The table below gives the formation energy, density of states near the Fermi level and volume per atom of 11 crystals of space group C2/m, calculated with PBEsol in GPAW 26.7.0. The column for mean atomic mass needs no calculation, since the formula determines it.

```
crystal	formation energy (eV/atom)	DOS within 0.2 eV of the Fermi level (states/eV per atom)	mean atomic mass (u)	volume per atom (Å³)
Ti5C2N3	-1.54	0.34	30.54	9.561
Ta2Nb2Mo2C3	-0.46	0.37	86.18	13.200
AlBP2	-0.20	0.09	24.93	15.556
Li2ScAg2	-0.16	0.45	54.92	16.699
PtAs2	-0.15	0.35	114.97	18.146
NiCu2Pt	-0.09	0.62	95.22	12.170
TaW2Mo2	-0.07	0.44	148.11	15.877
In4Au	-0.07	0.41	131.25	23.827
Ni2Cu5	0.02	0.53	62.16	11.081
Pd2RhIr	0.10	1.47	126.99	14.152
Au3Pd2Ir	0.14	0.94	166.00	15.799
```

On the whole, the density of states near the Fermi level and the formation energy rise together: a higher density of states near the Fermi level mostly goes with a higher formation energy. For Li2ScAg2 and In4Au, the relation is reversed. The density of states near the Fermi level of Li2ScAg2 is higher (0.45 states/eV per atom against 0.41 states/eV per atom), but its formation energy is lower (-0.16 eV/atom against -0.07 eV/atom).